The table holds calculated defect formation energy and maximum gap near the Fermi level for 17 oxygen interstitials in crystals that contain oxygen. The method was PBE, and the program was Quantum ESPRESSO 7.5.

| crystal | crystal structure | defect | defect formation energy (eV) | max. gap near the Fermi level (eV) |
|---|---|---|---|---|
| NaLiO | P6_3/mmc | O interstitial, cell of 25 atoms | -0.3 | 3.33 |
| LaAgO2 | R-3m | O interstitial, cell of 29 atoms | 0.8 | 1.77 |
| Ba2TiPbO6 | P4mm | O interstitial, cell of 31 atoms | 1.0 | 0.26 |
| Sc2TiSiO7 | Cm | O interstitial, cell of 34 atoms | 1.1 | 3.65 |
| SrTi2PbO6 | Pmm2 | O interstitial, cell of 31 atoms | 1.2 | 2.25 |
| Ba2HfTiO6 | Amm2 | O interstitial, cell of 31 atoms | 1.2 | 2.44 |
| YScTa2O8 | P2 | O interstitial, cell of 25 atoms | 1.4 | 3.74 |
| MgZnO2 | R3m | O interstitial, cell of 29 atoms | 1.5 | 1.82 |
| BaTiO3 | Amm2 | O interstitial, cell of 31 atoms | 1.6 | 2.31 |
| Si2GeO6 | C2 | O interstitial, cell of 37 atoms | 2.0 | 3.80 |
| ZnSnO3 | R-3 | O interstitial, cell of 41 atoms | 2.2 | 0.92 |
| Zn2GeSnO6 | R3 | O interstitial, cell of 41 atoms | 2.5 | 0.94 |
| Hf2SiGeO8 | I-4 | O interstitial, cell of 25 atoms | 2.5 | 4.42 |
| ZrHfSi2O8 | I-4m2 | O interstitial, cell of 37 atoms | 2.5 | 3.86 |
| SiO2 | P6_322 | O interstitial, cell of 37 atoms | 3.2 | 3.89 |
| BaO2 | I4/mmm | O interstitial, cell of 25 atoms | 3.8 | 2.68 |
| K2TaNbO6 | Fm-3m | O interstitial, cell of 31 atoms | 4.6 | 1.16 |

Compare the maximum gap near the Fermi level with the defect formation energy. No clear pattern appears. Of all the crystals, the O interstitial in Hf2SiGeO8 has the largest maximum gap near the Fermi level. It is 4.42 eV. At the other end stands the O interstitial in Ba2TiPbO6, with 0.26 eV. The mean maximum gap near the Fermi level is 3.92 eV for the 5 crystals that contain silicon. For the others it is 1.97 eV. The defects are neutral. Their energies are for atoms exchanged with the pure elements.